## Tabulated density and formation energy of crystals of space group C2/m

The following table contains calculated values of the density and formation energy for 11 crystals of space group C2/m. The calculations were performed in MACE 0.3.16 with MACE-MPA-0. These results do not indicate whether each crystal can actually be made, and some of the crystals exist only on paper.

| crystal | density (g/cm³) | formation energy (eV/atom) |
|---|---|---|
| LuAlO3 | 7.266 | -3.377 |
| ZnAl4CdO8 | 4.724 | -2.508 |
| Si3SnO8 | 5.029 | -2.445 |
| TiZn2SnO6 | 5.162 | -2.081 |
| HfTi2Nb3C6 | 7.722 | -0.754 |
| VMnSi4 | 5.015 | -0.413 |
| MgZn2Cd2Te5 | 6.328 | -0.350 |
| Sb4Te3Se3 | 5.754 | -0.202 |
| Mn3NiTe4 | 6.919 | -0.139 |
| W3Mo2 | 15.537 | -0.002 |
| Si3Ge2 | 3.554 | 0.016 |

The formation energy and the density of these crystals do not appear to be related in any clear way. Averaged over the 3 crystals that contain silicon, the density is 4.533 g/cm³. For the others, the average is 7.426 g/cm³. The highest density in the table belongs to W3Mo2 (15.537 g/cm³). The lowest belongs to Si3Ge2 (3.554 g/cm³).